The table below lists the band gap and density of 12 crystals of space group Pnma, all calculated with r2SCAN in the unnamed code.

```
crystal  band gap (eV)  density (g/cm³)
VO2               0.00            4.353
SO3               1.41            2.892
PdGe              0.00            9.212
TeO3              1.90            6.177
TiSi              0.00            4.279
GaHO2             4.32            5.202
SnS               1.17            4.903
SrSnO3            2.62            6.372
PtSi              0.00           12.289
PbCl2             4.31            5.763
TlAgS             0.65            7.838
NiGe              0.00            8.207
```

Of the crystals in the table, PtSi has the highest density, 12.289 g/cm³, and SO3 the lowest, 2.892 g/cm³. If we sort the crystals by density, the band gap goes up and down without a clear pattern. A mean density of 4.999 g/cm³ is found for the 5 crystals that contain oxygen, and one of 7.499 g/cm³ for the rest.